# Crystals of space group P-6m2 that contain sulfur and their formation energy and volume per atom

This table collects calculated formation energy and volume per atom for 15 crystals of space group P-6m2 that contain sulfur, obtained with r2SCAN+rVV10 as implemented in VASP. No calculation is needed for the mean atomic mass, which is determined by the formula.

```
crystal    formation energy (eV/atom)  mean atomic mass (u)  volume per atom (Å³)
ReTeS                          −0.059                   115                 21.37
HgPbS2                         −0.207                   118                 32.14
ReSnS4                         −0.290                    72                 20.27
CdPbS2                         −0.453                    96                 31.25
WSnS4                          −0.513                    72                 20.14
Mo2Te2SeS                      −0.544                    93                 22.32
In2SeS                         −0.688                    85                 27.92
HfMoTe2S2                      −0.702                    99                 22.38
ZrMoTe2S2                      −0.758                    84                 22.63
W3MoS8                         −0.998                    75                 18.12
V2SiS2N2                       −1.060                    32                 11.49
NbWS4                          −1.080                    67                 18.86
TaWS4                          −1.096                    82                 18.81
ZrMoS4                         −1.254                    53                 20.19
HfMoS4                         −1.269                    67                 19.96
```

There is a tendency for the mean atomic mass to be higher where the volume per atom is larger. Compared with W3MoS8, ZrMoS4 has the larger volume per atom (20.19 Å³ against 18.12 Å³), but its mean atomic mass, 53 u, is lower than the 75 u of W3MoS8. For volume per atom, the extremes are HgPbS2 with 32.14 Å³ and V2SiS2N2 with 11.49 Å³.